### Crystals that contain iodine: band gaps

The following table collects the calculated band gaps of 18 crystals that contain iodine. The calculations were carried out in FLEUR MaX-R8.1 at the LDA (VWN) level. All calculations use structures relaxed beforehand with r2SCAN+D3(BJ). No calculation enters the mean atomic mass, which is given by the formula of each crystal.

```
crystal            mean atomic mass (u)  band gap (eV)
PbI4 (P-43m)                      143.0            0.0
CuI (zinc blende)                  95.2            1.1
K2CdI2F2 (P4/mmm)                  68.9            2.3
BeI2 (Ibam)                        87.6            3.8
CdI2 (P4_2/nmc)                   122.1            1.9
BiI (CsCl type)                   167.9            0.0
ZnI2 (P4_2/nmc)                   106.4            2.1
CuI (P-3m1)                        95.2            1.5
CuI (wurtzite)                     95.2            1.1
BiI (C2/m)                        167.9            0.6
La2GeI2 (R-3m)                    120.8            0.3
BiI (zinc blende)                 167.9            0.0
MgI2 (CdI2 type)                   92.7            3.4
TeI2 (rutile)                     127.1            0.7
SnI4 (P-43m)                      125.3            0.8
ZrIN (Pmmn)                        77.4            1.2
Bi2S2ICl (Pmn2_1)                 107.4            1.6
CuI (rock salt)                    95.2            0.0
```

For CdI2 and La2GeI2, nearly equal values of mean atomic mass (122.1 u, 120.8 u) are accompanied by clearly different values of band gap (1.9 eV, 0.3 eV). The mean atomic mass and the band gap tend to move in opposite directions across the table. Of CdI2 and CuI (rock salt), it is CdI2 that has the higher mean atomic mass (122.1 u, against 95.2 u for CuI (rock salt)). Its band gap, however, is larger: 1.9 eV against 0.0 eV.